## Computed gap between filled and empty levels, defect formation energy and maximum atomic spin moment for a set of point defects in crystals that contain oxygen

Each row of the table is one of 11 point defects in crystals that contain oxygen, with its gap between filled and empty levels, defect formation energy and maximum atomic spin moment as obtained from PBE calculations in SIESTA 5.4.2.

```
crystal     crystal structure                                      defect  gap between filled and empty levels (eV)  defect formation energy (eV)  max. spin moment of an atom (μB)
Zr2SiGeO8                 I-4  Zr vacancy (site 2 of 2), cell of 23 atoms                                      0.00                         16.61                               0.5
LuScTa2O8                  C2  Ta vacancy (site 1 of 2), cell of 23 atoms                                      0.00                         16.15                               1.1
GeSn3O8                  Pmm2  Sn vacancy (site 1 of 6), cell of 23 atoms                                      0.00                         10.28                               0.7
GaBO3                    R-3c                Ga vacancy, cell of 39 atoms                                      0.00                          9.58                               0.3
MgGa2O4                spinel                Ga vacancy, cell of 27 atoms                                      0.00                          8.96                               0.5
LiYO2                  P2_1/c          Li-on-Y antisite, cell of 32 atoms                                      0.00                          8.44                               0.3
Nb2O5                    C2/c                Nb vacancy, cell of 27 atoms                                      0.00                          6.96                               1.3
MgZnO2                   R-3m                Zn vacancy, cell of 27 atoms                                      0.00                          5.46                               0.2
ZrO2                 P4_2/mnm            N interstitial, cell of 25 atoms                                      1.26                          3.93                               0.6
LiNbO3                    R-3         Nb-on-Li antisite, cell of 40 atoms                                      0.03                          2.81                               0.7
LiTaNbAgO6                 C2           Nb interstitial, cell of 31 atoms                                      0.15                          1.69                               0.5
```

The defect formation energy ranges from 1.69 eV for the Nb interstitial in LiTaNbAgO6 to 16.61 eV for the Zr vacancy in Zr2SiGeO8. In this table, a larger gap between filled and empty levels mostly goes along with a lower defect formation energy.

The Nb-on-Li antisite in LiNbO3 and the N interstitial in ZrO2 are one counterexample. The gap between filled and empty levels of the N interstitial in ZrO2 (1.26 eV) is larger than that of the Nb-on-Li antisite in LiNbO3 (0.03 eV), but the defect formation energy of the N interstitial in ZrO2 (3.93 eV) is higher than that of the Nb-on-Li antisite in LiNbO3 (2.81 eV). Taken together, the 3 crystals in the table that contain niobium have a mean defect formation energy of 3.82 eV. For the other crystals, the mean is 9.93 eV.

All defects considered here are neutral. Their energies refer to atoms exchanged with the pure elements.